Results for point defects in crystals that contain molybdenum: defect formation energy, outward shift of the neighbours and maximum shift of a host atom

The following table holds the defect formation energy, outward shift of the neighbours and maximum shift of a host atom of 7 point defects in crystals that contain molybdenum. All values come from calculations with rev-vdW-DF2 in VASP.

```
crystal    crystal structure                                                                                defect  defect formation energy (eV)  mean outward shift of neighbours (Å)  max. shift of a host atom (Å)
W3MoSe4S4               Pmm2                                             W vacancy (site 1 of 3), cell of 23 atoms                         6.293                                  0.03                          0.068
TiTa2MoS8               Pmm2                                            Ta vacancy (site 2 of 2), cell of 23 atoms                         5.434                                  0.05                          0.081
WMo3Se8                P-6m2                                            Mo vacancy (site 1 of 2), cell of 35 atoms                         5.219                                 -0.01                          0.018
MoTeS                  P-3m1           Te-on-Mo antisite, +3% biaxial strain in the (0001) plane, cell of 24 atoms                         4.019                                  0.23                          0.320
W3MoSe5S3               P3m1                                             S vacancy (site 3 of 3), cell of 35 atoms                         3.674                                 -0.02                          0.051
WMoS4                  P-6m2  S vacancy (next to 3 Mo), +1.6% biaxial strain in the (0001) plane, cell of 23 atoms                         3.428                                 -0.02                          0.043
TaReMo2S8               Pmm2                                     Ta-on-Mo antisite (site 2 of 2), cell of 24 atoms                        -0.437                                  0.02                          0.029
```

The maximum shift of a host atom spans from 0.018 Å for the Mo vacancy in WMo3Se8 to 0.320 Å for the Te-on-Mo antisite in MoTeS. The table shows a tendency for the outward shift of the neighbours to increase with the maximum shift of a host atom.

A case that does not fit is the comparison of the S vacancy in W3MoSe5S3 (maximum shift of a host atom 0.051 Å, outward shift of the neighbours -0.02 Å) with the Ta-on-Mo antisite in TaReMo2S8 (maximum shift of a host atom 0.029 Å, outward shift of the neighbours 0.02 Å), where the larger maximum shift of a host atom is accompanied by a smaller outward shift of the neighbours. Averaging over the 4 crystals that contain tungsten, we obtain a maximum shift of a host atom of 0.045 Å. The remaining crystals average 0.143 Å. Each defect is neutral, and its energy takes the pure elements as the source and sink of the exchanged atoms.